For 11 crystals that contain sulfur, the density, minimum direct gap and mean nearest-neighbour distance were calculated with PBE+D3(BJ). The calculations were run in the unnamed code, and the results are collected in the table. No calculation is needed for the mean atomic mass, which is given by the formula.

\begin{tabular}{lrrrr}
\hline
crystal & density (g/cm³) & mean atomic mass (u) & minimum direct gap (eV) & mean nearest-neighbour distance (Å) \\
\hline
W4MoS10 (Cm) & 7.3 & 76.8 & 1.512 & 2.40 \\
Zr3Hf2S10 (C2/m) & 4.8 & 63.4 & 0.833 & 2.55 \\
W2Mo2Se7S (Cm) & 8.1 & 95.4 & 1.226 & 2.50 \\
Ga4In2SeS5 (Cm) & 4.4 & 62.3 & 0.952 & 2.40 \\
ZnIn2S4 (P6\_3mc) & 4.4 & 60.5 & 0.263 & 2.45 \\
W2TeS3 (P3m1) & 8.7 & 98.6 & 1.075 & 2.47 \\
Cu2WS4 (P-42m) & 5.0 & 62.7 & 1.676 & 2.26 \\
BiSbS2I2 (Pmn2\_1) & 6.1 & 108.1 & 1.659 & 2.77 \\
W4Se7S (Pm) & 9.3 & 110.0 & 1.089 & 2.50 \\
WTeS (Cm) & 8.9 & 114.5 & 1.362 & 2.50 \\
Hf2Se3S (C2/m) & 7.3 & 104.3 & 0.393 & 2.61 \\
\hline
\end{tabular}

A mean density of 7.9 g/cm³ is found for the 6 crystals that contain tungsten, compared with 5.4 g/cm³ for the rest. A tendency can be seen for the mean atomic mass to be higher in crystals whose density is higher. An exception is found for W2Mo2Se7S and BiSbS2I2: the density of W2Mo2Se7S is higher (8.1 g/cm³ against 6.1 g/cm³), yet its mean atomic mass is lower (95.4 u against 108.1 u). BiSbS2I2 is less dense than W2Mo2Se7S even though its atoms are heavier. This is because they take up more room, with a volume per atom of 29.381 Å³ against 19.496 Å³. Since density is the mean atomic mass divided by the volume per atom, the larger volume outweighs the heavier atoms.